## Table of defect formation energy, outward shift of the neighbours and maximum shift of a host atom for point defects in crystals that contain magnesium

The following table gives the defect formation energy, outward shift of the neighbours and maximum shift of a host atom for 11 point defects in crystals that contain magnesium. The values are results of SevenNet-0 calculations run in SevenNet.

| crystal | crystal structure | defect | defect formation energy (eV) | mean outward shift of neighbours (Å) | max. shift of a host atom (Å) |
|---|---|---|---|---|---|
| MgAlB4 | Immm | Mg vacancy, cell of 23 atoms | 1.0 | −0.03 | 0.08 |
| Mg5Zn2O7 | C2/m | Mg vacancy (site 3 of 3), cell of 41 atoms | 6.5 | 0.17 | 0.19 |
| Mg3Zn5O8 | Pm | O vacancy (site 4 of 8), cell of 31 atoms | 4.6 | −0.17 | 0.22 |
| MgTa2O6 | Pmn2_1 | Mg vacancy, cell of 35 atoms | 6.8 | 0.16 | 0.22 |
| Mg3ZnO4 | R-3m | Mg-on-Zn antisite, cell of 32 atoms | −2.8 | −0.03 | 0.03 |
| Mg2AlInP2O10 | P2_1 | O vacancy (site 7 of 10), cell of 31 atoms | 4.1 | 0.14 | 0.68 |
| MgGeO3 | Cm | O vacancy (site 3 of 6), cell of 29 atoms | 3.7 | 0.03 | 0.33 |
| MgCdF4 | Cmmm | Mg vacancy, +1.5% biaxial strain in the (010) plane, cell of 23 atoms | 11.5 | 0.26 | 0.35 |
| Mg2ZnCdO4 | R-3m | Cd vacancy, cell of 31 atoms | 2.8 | 0.07 | 0.09 |
| MgZnO2 | P-4m2 | Mg vacancy, cell of 63 atoms | 7.3 | 0.28 | 0.28 |
| Li7Mg | P-6m2 | Li vacancy (site 3 of 3), cell of 47 atoms | 0.5 | 0.00 | 0.19 |

Among the entries, the Mg vacancy in MgCdF4 has the highest defect formation energy, at 11.5 eV, and the Mg-on-Zn antisite in Mg3ZnO4 has the lowest defect formation energy, at −2.8 eV. The outward shift of the neighbours and the defect formation energy show a broad tendency to go together. Crystals with a larger outward shift of the neighbours mostly also have a higher defect formation energy. A counterexample is provided by the Cd vacancy in Mg2ZnCdO4 and the O vacancy in Mg3Zn5O8. The former has the larger outward shift of the neighbours, 0.07 Å as opposed to −0.17 Å, but the lower defect formation energy, 2.8 eV as opposed to 4.6 eV. Defect energies here refer to neutral defects, with the pure elements as the source and sink of exchanged atoms.